The table lists the maximum lasting d-shell moment and maximum instantaneous d-shell moment of 8 crystals that contain oxygen, as calculated with PBEsol+DMFT in w2dynamics. Structural relaxation had been carried out separately, with r2SCAN, prior to these calculations. The calculations assume a paramagnet at 600 K. The mean atomic mass is derived from the chemical formula rather than from the calculations.

| crystal | structure | mean atomic mass (u) | max. lasting moment of a d shell (μB) | max. instantaneous moment of a d shell (μB) |
|---|---|---|---|---|
| Ta2PdO6 | Cmmm | 62.7 | 1.55 | 1.681 |
| LuCuO3 | cubic perovskite | 57.3 | 0.09 | 0.953 |
| SrLaFe2O5 | P4/mmm | 46.5 | 4.29 | 4.346 |
| ZnCuGe2O6 | R3 | 37.0 | 0.93 | 0.968 |
| Mn3MoO6 | R-3 | 35.7 | 4.80 | 4.821 |
| VO | P-62m | 33.5 | 1.43 | 2.224 |
| ZnCuSi2O6 | R3 | 28.1 | 0.93 | 0.966 |
| Mg2Ti3GaO8 | R-3m | 27.9 | 0.52 | 1.345 |

Crystals with a larger maximum lasting d-shell moment mostly have a larger maximum instantaneous d-shell moment as well. Not all crystals follow this pattern. For ZnCuSi2O6, the maximum lasting d-shell moment is 0.93 μB and thus larger than the 0.52 μB of Mg2Ti3GaO8, while the maximum instantaneous d-shell moment of ZnCuSi2O6 (0.966 μB) is smaller than that of Mg2Ti3GaO8 (1.345 μB). The synthesis of all of these crystals is not shown to be possible by such calculations. Some exist only on paper.